## Films that contain zirconium and their calculated density of states near the Fermi level and work function

The table below lists the density of states near the Fermi level and work function of 12 films that contain zirconium, as calculated with PBE in Quantum ESPRESSO 7.5.

```
crystal,crystal structure,film,DOS within 0.2 eV of the Fermi level (states/eV per atom),work function (eV)
ZrTa2C3(10-10),P-3m1,11.1 Å,0.29,4.414
Zr4TiC5(100),C2/m,14.2 Å,0.37,3.437
ZrP2(010),Pnma,3.5 Å,0.39,4.486
ZrNbCN(110),P4/mmm,9.1 Å,0.41,2.979
ZrNbC2(11-20),R-3m,6.5 Å,0.45,3.539
Zr2HfCN2(010),Immm,4.6 Å,0.45,2.550
Zr3Pt2Si5(010),–,"10 Å, Pt at the surface",0.48,5.018
ZrHfGe2(100),Pmmn,7.9 Å,0.53,3.849
ZrAlRh2(110),–,"8 Å, Zr at the surface",0.61,3.969
Zr2Al3Ir3(100),–,"8 Å, Ir at the surface",0.70,4.149
ZrNbZn2(010),Amm2,9.5 Å,1.05,3.551
ZrHf(10-10),R-3m,6.4 Å,1.35,3.679
```

Looking at the density of states near the Fermi level column, ZrHf(10-10) stands at the top with 1.35 states/eV per atom, whereas ZrTa2C3(10-10), at 0.29 states/eV per atom, has the lowest density of states near the Fermi level of the table. The values for work function and density of states near the Fermi level appear unrelated in this table. The crystals ZrNbC2(11-20) and ZrNbZn2(010) have nearly the same work function (3.539 eV and 3.551 eV) but clearly different values of density of states near the Fermi level, 0.45 states/eV per atom and 1.05 states/eV per atom respectively.